### Crystals of space group P-43m: density and mean nearest-neighbour distance

For this exercise I calculated the density and mean nearest-neighbour distance of 17 crystals of space group P-43m with MACE-MPA-0, running MACE, and collected the results in the table below. The formula alone fixes the mean atomic mass, so this column does not depend on the calculations.

\begin{tabular}{lrrr}
\hline
crystal & density (g/cm³) & mean atomic mass (u) & mean nearest-neighbour distance (Å) \\
\hline
Ga3In5Au4 & 9.4 & 130.9 & 2.81 \\
TaAu3S4 & 7.4 & 112.5 & 2.44 \\
KMnCu3S4 & 3.6 & 45.9 & 2.31 \\
Cu3SbS4 & 4.6 & 55.1 & 2.33 \\
Zn3Sb2P4 & 4.3 & 62.6 & 2.58 \\
Nb2Cd3P4 & 5.3 & 71.9 & 2.53 \\
SnC7 & 5.5 & 25.3 & 1.68 \\
Na3TaS4 & 1.9 & 47.3 & 2.49 \\
Zn4TeO3 & 5.9 & 54.6 & 2.12 \\
CsRb7O4 & 4.1 & 66.3 & 2.97 \\
InB3P4 & 3.8 & 33.9 & 2.10 \\
GaIn3As4 & 5.2 & 89.2 & 2.58 \\
KLi7O4 & 2.1 & 12.6 & 2.09 \\
V3Ge4Sn & 4.8 & 70.3 & 2.47 \\
Al3InN4 & 4.4 & 31.5 & 1.95 \\
Al4AsP3 & 2.7 & 34.5 & 2.39 \\
GaAl3N4 & 3.9 & 25.8 & 1.91 \\
\hline
\end{tabular}

As a rule, where the mean nearest-neighbour distance is larger, the mean atomic mass is higher too. Among the exceptions I count Zn3Sb2P4 and TaAu3S4. Here the crystal with the larger mean nearest-neighbour distance, Zn3Sb2P4 (2.58 Å against 2.44 Å), has the lower mean atomic mass (62.6 u against 112.5 u). The largest mean nearest-neighbour distance in the table belongs to CsRb7O4 (2.97 Å), the smallest to SnC7 (1.68 Å).